Calculated values of formation energy and mean nearest-neighbour distance are tabulated for 11 crystals of four elements. The method is rev-vdW-DF2 and the program VASP.

| crystal | structure | formation energy (eV/atom) | mean nearest-neighbour distance (Å) |
|---|---|---|---|
| WPbTe2S2 | P3m1 | -0.2576 | 2.858 |
| MoSnTe3Se | P3m1 | -0.1248 | 2.821 |
| Zr2Mo2Te5Se3 | P3m1 | -0.6304 | 2.743 |
| WMo3Te6Se2 | P3m1 | -0.2908 | 2.673 |
| ReMo3Te4Se4 | Pm | -0.3224 | 2.602 |
| W4TeSe6S | Cm | -0.5281 | 2.529 |
| Mo4Te4SeS3 | Pm | -0.5689 | 2.529 |
| TiMoSe3S | P3m1 | -0.9083 | 2.509 |
| TiReSe2S2 | P3m1 | -0.7154 | 2.452 |
| HfWMo2S8 | P-6m2 | -1.0818 | 2.446 |
| Nb3Mo3CN5 | P4mm | -0.6744 | 2.170 |

There is a general tendency for the formation energy to increase with the mean nearest-neighbour distance. Compare Zr2Mo2Te5Se3 with ReMo3Te4Se4: the mean nearest-neighbour distance is 2.743 Å and 2.602 Å respectively, so Zr2Mo2Te5Se3 has the larger mean nearest-neighbour distance, yet its formation energy is lower (-0.6304 eV/atom against -0.3224 eV/atom). Of all the entries, MoSnTe3Se has the highest formation energy, at -0.1248 eV/atom. The lowest is that of HfWMo2S8, at -1.0818 eV/atom. Crystals that contain tellurium (7 of them) have an average formation energy of -0.3890 eV/atom, and the others one of -0.8450 eV/atom.